# Crystals that contain carbon: calculated mean nearest-neighbour distance, density and minimum direct gap

Using GPAW at the r2SCAN level, we calculated the mean nearest-neighbour distance, density and minimum direct gap of 11 crystals that contain carbon. The results are tabulated below. Unlike the other columns, the mean atomic mass requires no calculation, as it is fixed by the formula.

```json
[
  {"crystal": "CO2 (I-42d)", "mean nearest-neighbour distance (Å)": 1.392, "density (g/cm³)": 3.224, "minimum direct gap (eV)": 8.93, "mean atomic mass (u)": 15},
  {"crystal": "TiCO4 (F-43m)", "mean nearest-neighbour distance (Å)": 1.443, "density (g/cm³)": 2.104, "minimum direct gap (eV)": 4.21, "mean atomic mass (u)": 21},
  {"crystal": "MgSc2C2 (P-6m2)", "mean nearest-neighbour distance (Å)": 2.194, "density (g/cm³)": 2.936, "minimum direct gap (eV)": 0.38, "mean atomic mass (u)": 28},
  {"crystal": "ZnCdC2O6 (R-3)", "mean nearest-neighbour distance (Å)": 1.470, "density (g/cm³)": 4.781, "minimum direct gap (eV)": 4.74, "mean atomic mass (u)": 30},
  {"crystal": "MgCdC2S6 (R-3)", "mean nearest-neighbour distance (Å)": 1.897, "density (g/cm³)": 3.047, "minimum direct gap (eV)": 1.61, "mean atomic mass (u)": 35},
  {"crystal": "Si4GeSn2C5 (Cm)", "mean nearest-neighbour distance (Å)": 1.994, "density (g/cm³)": 4.927, "minimum direct gap (eV)": 0.27, "mean atomic mass (u)": 40},
  {"crystal": "GeC (R-3m)", "mean nearest-neighbour distance (Å)": 1.784, "density (g/cm³)": 5.696, "minimum direct gap (eV)": 2.00, "mean atomic mass (u)": 42},
  {"crystal": "CdHgC2S6 (R-3)", "mean nearest-neighbour distance (Å)": 1.911, "density (g/cm³)": 4.278, "minimum direct gap (eV)": 1.34, "mean atomic mass (u)": 53},
  {"crystal": "HfSiC2 (R3m)", "mean nearest-neighbour distance (Å)": 1.970, "density (g/cm³)": 7.261, "minimum direct gap (eV)": 1.59, "mean atomic mass (u)": 58},
  {"crystal": "HfSnC2 (P-4m2)", "mean nearest-neighbour distance (Å)": 2.179, "density (g/cm³)": 8.291, "minimum direct gap (eV)": 1.38, "mean atomic mass (u)": 80},
  {"crystal": "HfC (zinc blende)", "mean nearest-neighbour distance (Å)": 2.180, "density (g/cm³)": 9.922, "minimum direct gap (eV)": 0.58, "mean atomic mass (u)": 95}
]
```

There is a broad tendency for a larger mean nearest-neighbour distance to go with a smaller minimum direct gap. HfC and Si4GeSn2C5 go against this tendency. HfC has the larger mean nearest-neighbour distance (2.180 Å against 1.994 Å), yet its minimum direct gap is larger (0.58 eV against 0.27 eV). Of the crystals listed, MgSc2C2 has the largest mean nearest-neighbour distance (2.194 Å) and CO2 the smallest (1.392 Å).